### Notes on films that contain phosphorus: band gap and ionisation energy

Below you find the band gap and ionisation energy for 15 films that contain phosphorus. The numbers are calculated values. We used RPBE in GPAW 26.7.0. The crystal structures were relaxed beforehand with a different method, PBEsol.

| crystal | crystal structure | film | band gap (eV) | ionisation energy (eV) |
|---|---|---|---|---|
| GaAlP2(11-20) | R3m | 3.9 Å | 2.11 | 5.76 |
| AlInAsP(010) | Cc | 8.2 Å | 1.41 | 5.16 |
| GaIn2P3(100) | Imm2 | 8.1 Å | 1.40 | 5.21 |
| AlIn2P3(010) | Imm2 | 12.2 Å | 1.39 | 5.23 |
| Al5As2P3(100) | Imm2 | 7.9 Å | 1.35 | 5.55 |
| GaP(110) | zinc blende | 11.5 Å | 1.21 | 5.21 |
| GaBP2(11-20) | P3m1 | 7.0 Å | 1.03 | 4.99 |
| AlGa2AsP2(11-20) | P3m1 | 9.8 Å | 0.93 | 5.15 |
| AlGa3As2P2(010) | Cm | 9.8 Å | 0.93 | 5.06 |
| Al2SbP(110) | – | 9 Å, P at the surface | 0.84 | 4.92 |
| In2SbP(11-20) | P3m1 | 6.6 Å | 0.75 | 4.79 |
| BP(10-10) | – | 8 Å, B at the surface | 0.70 | 5.03 |
| GaIn2As2P(010) | Cm | 6.2 Å | 0.49 | 4.95 |
| BPC2(110) | P222_1 | 14.3 Å | 0.43 | 4.94 |
| Ga4Sb2AsP(010) | Cm | 6.2 Å | 0.16 | 4.67 |

Compare the band gap with the ionisation energy. On the whole, a larger band gap comes with a higher ionisation energy. Compare AlInAsP(010) with Al5As2P3(100). The band gap is 1.41 eV for AlInAsP(010) and 1.35 eV for Al5As2P3(100). By the tendency, you would expect the opposite of what we find: the ionisation energy of AlInAsP(010) is lower, 5.16 eV against 5.55 eV. GaAlP2(11-20) has the highest ionisation energy in the table, at 5.76 eV. Ga4Sb2AsP(010) has the lowest ionisation energy, at 4.67 eV. Among the crystals that contain antimony, 3 in all, the mean ionisation energy is 4.79 eV. Among the others it is 5.19 eV.